Here you find 9 carbon-doped crystals, each with its maximum atomic spin moment and gap between filled and empty levels. These numbers come from HSE06 calculations run in VASP. The crystal structures had been relaxed with r2SCAN before these calculations.

```
crystal    crystal structure                     defect  max. spin moment of an atom (μB)  gap between filled and empty levels (eV)
Cu2ZnSnS4                I-4  C-doped, cell of 32 atoms                              0.00                                      0.45
Al5GaN6                 P31m  C-doped, cell of 36 atoms                              0.32                                      0.00
HfSiO4              I4_1/amd  C-doped, cell of 36 atoms                              0.77                                      2.81
CdSe                wurtzite  C-doped, cell of 36 atoms                              0.64                                      0.81
Ta2O5                   Cmmm  C-doped, cell of 28 atoms                              0.74                                      2.11
ZnS                      R3m  C-doped, cell of 40 atoms                              0.65                                      0.00
Mg3N2               P6_3/mmc  C-doped, cell of 70 atoms                              0.35                                      1.15
SrTiO3      cubic perovskite  C-doped, cell of 40 atoms                              0.73                                      1.50
Ca2SnO4                 Pbam  C-doped, cell of 56 atoms                              0.81                                      2.59
```

Looking at the maximum atomic spin moment column, the values range from 0.00 μB for C-doped Cu2ZnSnS4 up to 0.81 μB for C-doped Ca2SnO4. Crystals with a larger gap between filled and empty levels mostly have a larger maximum atomic spin moment as well. An exception: C-doped Mg3N2 has a gap between filled and empty levels of 1.15 eV and C-doped ZnS one of 0.00 eV, so the gap between filled and empty levels of C-doped Mg3N2 is larger. Even so, the maximum atomic spin moment of C-doped Mg3N2 (0.35 μB) is smaller than that of C-doped ZnS (0.65 μB). Averaged over the 4 crystals that contain oxygen, the maximum atomic spin moment is 0.76 μB. For the remaining crystals the mean is 0.39 μB.